Crystals of space group Pnc2 that contain oxygen: computed lattice parameter b, lattice parameter c and density

For 12 crystals of space group Pnc2 that contain oxygen, the lattice parameter b, lattice parameter c and density were computed with PET-OMat-S in UPET 0.3.1. The table shows them. Unlike the other columns, the mean atomic mass follows directly from the formula.

```
crystal   b (Å)  c (Å)  density (g/cm³)  mean atomic mass (u)
HfSnO4   4.8761   5.78             8.06                    60
ZrSnO4   4.9255   5.78             6.03                    46
TiSnO4   4.6963   5.75             5.54                    38
ScTaO4   4.8083   5.74             6.71                    48
HfTiO4   4.7704   5.71             6.98                    48
ZrTiO4   4.8231   5.71             4.82                    34
TiTaO4   4.6988   5.70             7.13                    49
VWO4     4.6679   5.70             7.24                    50
TaVO4    4.6947   5.67             7.19                    49
VSnO4    4.6557   5.67             5.71                    39
TaAlO4   4.6162   5.53             7.24                    45
TiVO4    4.5476   5.51             4.35                    27
```

The density ranges from 4.35 g/cm³ for TiVO4 to 8.06 g/cm³ for HfSnO4. There is a tendency for the density to be higher in crystals whose mean atomic mass is higher. An exception is ScTaO4: its mean atomic mass is higher than that of TaAlO4 (48 u against 45 u), yet its density is lower (6.71 g/cm³ against 7.24 g/cm³). Although its atoms are heavier, ScTaO4 is less dense than TaAlO4, because its volume per atom is larger: 11.96 Å³ against 10.39 Å³. Density is mean atomic mass over volume per atom, so the extra room outweighs the extra mass. The mean density is 5.76 g/cm³ for the 5 crystals that contain titanium and 6.88 g/cm³ for the remainder. Down one group, with the rest of the formula fixed, the density rises at each step: TiSnO4 5.54 g/cm³, ZrSnO4 6.03 g/cm³, HfSnO4 8.06 g/cm³.